The table below lists the mean nearest-neighbour distance and formation energy of 10 crystals that contain tin, all calculated with optB88-vdW in SIESTA 5.4.2.

```
crystal      structure  mean nearest-neighbour distance (Å)  formation energy (eV/atom)
Mg8Si2GeSn      I4/mmm                               2.7978                       -0.23
NiSn         NiAs type                               2.5834                       -0.10
Cd3SnO           Pm-3m                               2.5499                       -0.26
Ni2Pd4GeSn2         Pm                               2.5107                       -0.30
Sr2HfSnO6         I4/m                               2.1866                       -3.16
Cd2SnO4           Pbam                               2.1767                       -1.52
Mn3SnC           P-4m2                               2.1364                        0.00
Sn3N4            I-43d                               2.1176                        0.14
GeSn3O8             Cm                               1.9823                       -1.48
SiSn3O8            R-3                               1.9353                       -1.95
```

- Of all the crystals in the table, Sn3N4 has the highest formation energy, 0.14 eV/atom, and Sr2HfSnO6 the lowest, -3.16 eV/atom.
- In this set of crystals, knowing the mean nearest-neighbour distance tells us little about the formation energy. The two show no clear connection.
- Sr2HfSnO6 and Cd2SnO4 have nearly the same mean nearest-neighbour distance, 2.1866 Å and 2.1767 Å, but clearly different formation energy: -3.16 eV/atom for Sr2HfSnO6 and -1.52 eV/atom for Cd2SnO4.
- If we separate the 5 crystals that contain oxygen from the rest, the mean formation energy is -1.67 eV/atom in the first group and -0.10 eV/atom in the second.

A word of caution is in order: the calculations do not establish that each of these crystals can be made, and some of them exist only on paper.